## Crystals that contain nitrogen: mean nearest-neighbour distance, refractive index and minimum direct gap

This page collects calculated mean nearest-neighbour distance, refractive index and minimum direct gap for 7 crystals that contain nitrogen. The calculations were carried out in the unnamed plane-wave code at the r2SCAN level.

```
crystal    structure  mean nearest-neighbour distance (Å)  long-wavelength refractive index  minimum direct gap (eV)
Si2N2O        Cmc2_1                                 1.66                              1.79                      5.6
Ca2H3NO6       P-62m                                 1.31                              1.68                      3.9
ScAlN2        Pna2_1                                 1.93                              2.32                      3.5
Zr2N2O        I4/mmm                                 2.04                              2.30                      2.4
Ge5SnN8           Pm                                 1.85                              2.24                      2.1
Sc3AlInN5         Cm                                 2.17                              2.82                      1.8
WN2            P-6m2                                 1.64                              3.64                      1.5
```

Crystals with a larger minimum direct gap tend to have a lower refractive index. This does not hold for every pair. ScAlN2 has a larger minimum direct gap than Ge5SnN8 (3.5 eV against 2.1 eV), but a higher refractive index (2.32 against 2.24). A mean refractive index of 1.92 is found for the 3 crystals that contain oxygen, compared with 2.75 for the rest. The refractive index of WN2, 3.64, is the highest value in the table. At the other end, 1.68 is obtained for Ca2H3NO6.